### Results for films that contain phosphorus: surface energy and mean nearest-neighbour distance

For 12 films that contain phosphorus, the surface energy and mean nearest-neighbour distance were calculated with r2SCAN using the unnamed plane-wave code, and the results are given below.

| crystal | crystal structure | film | surface energy (J/m²) | mean nearest-neighbour distance (Å) |
|---|---|---|---|---|
| Al2SbP(11-20) | P3m1 | 18.4 Å | 0.52 | 2.434 |
| InHgPSe(11-20) | R3m | 8.4 Å | 0.41 | 2.510 |
| GaAlP2(11-20) | P3m1 | 9.6 Å | 0.88 | 2.332 |
| Al2GaAsP2(010) | Imm2 | 3.9 Å | 0.74 | 2.305 |
| Al4SbAsP2(11-20) | R3m | 6.1 Å | 0.84 | 2.392 |
| BaCdPF(100) | P4/nmm | 6.6 Å | 0.76 | 2.555 |
| AlGa4As3P2(100) | I-4m2 | 5.9 Å | 0.86 | 2.386 |
| ZnP2(010) | Pna2_1 | 7.6 Å | 1.20 | 2.235 |
| Al5As3P2(11-20) | R3m | 4.0 Å | 0.72 | 2.337 |
| In2AsP(110) | I-42d | 12.9 Å | 0.65 | 2.563 |
| GaNi7P2(100) | I4/mmm | 7.2 Å | 1.85 | 2.234 |
| Ba4P2O(110) | Cmce | 13.0 Å | 0.60 | 2.816 |

As a tendency, surface energy and mean nearest-neighbour distance move in opposite directions across these crystals. Compare AlGa4As3P2(100) and Al2GaAsP2(010): the surface energy is 0.86 J/m² for AlGa4As3P2(100) and 0.74 J/m² for Al2GaAsP2(010), yet the mean nearest-neighbour distance of AlGa4As3P2(100), 2.386 Å, is larger than that of Al2GaAsP2(010), 2.305 Å. Of all entries, Ba4P2O(110) has the largest mean nearest-neighbour distance, 2.816 Å, and GaNi7P2(100) the smallest, 2.234 Å.